Crystals of two elements: density of states near the Fermi level, Fermi velocity and minimum optical phonon frequency

This table gives calculated density of states near the Fermi level, Fermi velocity and minimum optical phonon frequency for 9 crystals of two elements. All values come from PBEsol calculations that we run in VASP.

| crystal | structure | DOS within 0.2 eV of the Fermi level (states/eV per atom) | mean Fermi velocity (×10⁵ m/s) | min. optical phonon at Γ (cm⁻¹) |
|---|---|---|---|---|
| InPb2 | I4/mmm | 0.5 | 11.892 | 66.39 |
| AgSb | WC type | 0.4 | 11.655 | 54.15 |
| Nb2Mo | Fmmm | 0.8 | 6.221 | 142.04 |
| CaN2 | I4/mmm | 0.4 | 5.652 | 275.58 |
| CrN | NiAs type | 0.7 | 3.605 | 200.14 |
| CaLa | P4/mmm | 1.6 | 3.184 | 104.36 |
| Al3Mo | I4/mmm | 0.8 | 3.106 | 198.10 |
| ThNi2 | P6/mmm | 1.1 | 2.901 | 97.87 |
| AuRh3 | Cu3Au type | 2.0 | 2.837 | 140.71 |

As a rule, the table shows a lower Fermi velocity for crystals whose density of states near the Fermi level is higher. Compared with CaN2, InPb2 goes against the trend. It has a higher density of states near the Fermi level, 0.5 states/eV per atom instead of 0.4 states/eV per atom, and still its Fermi velocity of 11.892 ×10⁵ m/s is higher than the 5.652 ×10⁵ m/s of CaN2.